For 10 crystals of space group P-4m2 that contain oxygen I calculated the lattice parameter a and minimum direct gap with optB88-vdW, using SIESTA, and collected the results in the table below.

```
crystal  a (Å)  minimum direct gap (eV)
ZrHf3O8   3.60                    4.217
ZrHfO4    3.61                    4.199
HfTiO4    3.50                    2.374
NbGaO4    3.45                    2.189
NbInO4    3.55                    2.147
NbAlO4    3.41                    2.092
MgZnO2    3.29                    2.056
YNbO4     3.60                    1.955
CaZnO2    3.89                    1.826
HfSnO4    3.61                    1.559
```

In this table I can't see any clear relation between lattice parameter a and minimum direct gap.